### Crystals that contain silver: transverse speed of sound and effective electron mass from calculation

We calculated the transverse speed of sound and effective electron mass of 10 crystals that contain silver using GFN1-xTB as implemented in tblite 0.8.0. The table below collects the values.

| crystal | structure | transverse speed of sound (km/s) | electron mass (mₑ) |
|---|---|---|---|
| Ag3AuCl4 | P-43m | 1.05 | 0.79 |
| LiAg3Cl4 | P-43m | 1.13 | 1.06 |
| Cu3AgBr4 | P-43m | 1.36 | 0.43 |
| Ag2ICl | R-3m | 1.41 | 0.51 |
| Cu3AgCl4 | P-43m | 1.57 | 0.55 |
| Ag3BrCl2 | Immm | 1.14 | 0.70 |
| AgBr | zinc blende | 1.07 | 0.67 |
| CuAg3Br4 | P-43m | 1.14 | 0.60 |
| Ag4BrCl3 | P-43m | 1.10 | 0.86 |
| AgBr | rock salt | 1.32 | 0.60 |

At one end of the range was Cu3AgCl4, with a transverse speed of sound of 1.57 km/s. At the other was Ag3AuCl4, with 1.05 km/s. Broadly, the crystals with the higher transverse speeds of sound were those with the smaller effective electron masses. One exception was LiAg3Cl4 compared with Ag3AuCl4. Its transverse speed of sound was higher, at 1.13 km/s versus 1.05 km/s, but its effective electron mass, at 1.06 mₑ, was larger than the 0.79 mₑ of Ag3AuCl4. Averaged over the 3 crystals that contain copper, the transverse speed of sound came to 1.36 km/s. For the others it was 1.17 km/s.